For 9 crystals that contain calcium, the band gap and mean nearest-neighbour distance were calculated with r2SCAN using the unnamed code and are given below.

| crystal | band gap (eV) | mean nearest-neighbour distance (Å) |
|---|---|---|
| Ca2ZrHfO6 (P4/mmm) | 4.04 | 2.2133 |
| Ca6SiBiN2 (Fm-3m) | 0.00 | 2.6164 |
| SrCaTi4Pb2O12 (I4/mmm) | 2.32 | 2.1052 |
| Ca2GaSbO6 (P4/mmm) | 2.05 | 2.0558 |
| CaCd3O4 (Pm-3m) | 0.44 | 2.3620 |
| CaPb2 (Pnma) | 0.00 | 3.2135 |
| Ca6SnBiN2 (Fm-3m) | 0.00 | 2.6436 |
| CaMgCdO3 (C2/m) | 2.20 | 2.1303 |
| CaCdGeP2 (P6_3mc) | 0.19 | 2.5880 |

As a rule, crystals whose band gap is larger have a smaller mean nearest-neighbour distance. The tendency is not followed by Ca2ZrHfO6 and Ca2GaSbO6. Although the band gap of Ca2ZrHfO6 is larger (4.04 eV against 2.05 eV), its mean nearest-neighbour distance is larger than that of Ca2GaSbO6 (2.2133 Å against 2.0558 Å). With 3.2135 Å, the mean nearest-neighbour distance of CaPb2 is the largest in the table. That of Ca2GaSbO6, 2.0558 Å, is the smallest.